Using LDA as implemented in CP2K 2026.2, we obtain the band gap and maximum atomic spin moment of 6 crystals that contain caesium, shown in the table. Before these calculations, the crystal structures are relaxed with r2SCAN. The calculations do not produce the mean atomic mass, which follows from the chemical formula. Measured band gaps are usually larger than those that LDA gives.

```
crystal,structure,band gap (eV),mean atomic mass (u),max. spin moment of an atom (μB)
CsMnI3,P6_3/mmc,1.9,113.71,4.694
Cs2MnTe2,Ibam,1.2,115.19,4.682
CsCrS2,R-3m,0.9,62.26,3.346
Cs2ScCoBr6,P-3m1,0.5,84.91,1.944
CsNiCl3,P6_3/mmc,0.8,59.59,1.385
CsRbNi2Cl6,P-6m2,0.8,54.85,1.382
```

The data show a broad trend in which the mean atomic mass is higher where the maximum atomic spin moment is larger. The tendency does not hold for CsMnI3 and Cs2MnTe2. With a maximum atomic spin moment of 4.694 μB, CsMnI3 exceeds Cs2MnTe2 (4.682 μB) in this respect, but its mean atomic mass of 113.71 u is lower than that of Cs2MnTe2, which is 115.19 u. The maximum atomic spin moment ranges from 1.382 μB for CsRbNi2Cl6 to 4.694 μB for CsMnI3.